# Elastic constant C11 and mean nearest-neighbour distance, crystals with the bcc structure

The table lists elastic constant C11 and mean nearest-neighbour distance for 12 crystals with the bcc structure. All values are calculated with SevenNet-0 in SevenNet 0.13.0.

| crystal | C11 (GPa) | mean nearest-neighbour distance (Å) |
|---|---|---|
| Ca | 15 | 3.78 |
| Na | 8 | 3.64 |
| Mn | 209 | 2.43 |
| Ta | 227 | 2.88 |
| Au | 114 | 2.87 |
| Mo | 321 | 2.74 |
| W | 367 | 2.76 |
| Mg | 31 | 3.09 |
| Ag | 82 | 2.87 |
| Li | 20 | 2.97 |
| Ti | 97 | 2.82 |
| K | 2 | 4.62 |

On the whole, the higher the elastic constant C11, the smaller the mean nearest-neighbour distance. Against the trend, Ta has a higher elastic constant C11 than Ti, 227 GPa against 97 GPa, while its mean nearest-neighbour distance of 2.88 Å is larger than the 2.82 Å of Ti. Of all entries, K has the largest mean nearest-neighbour distance and Mn the smallest mean nearest-neighbour distance, with 4.62 Å and 2.43 Å.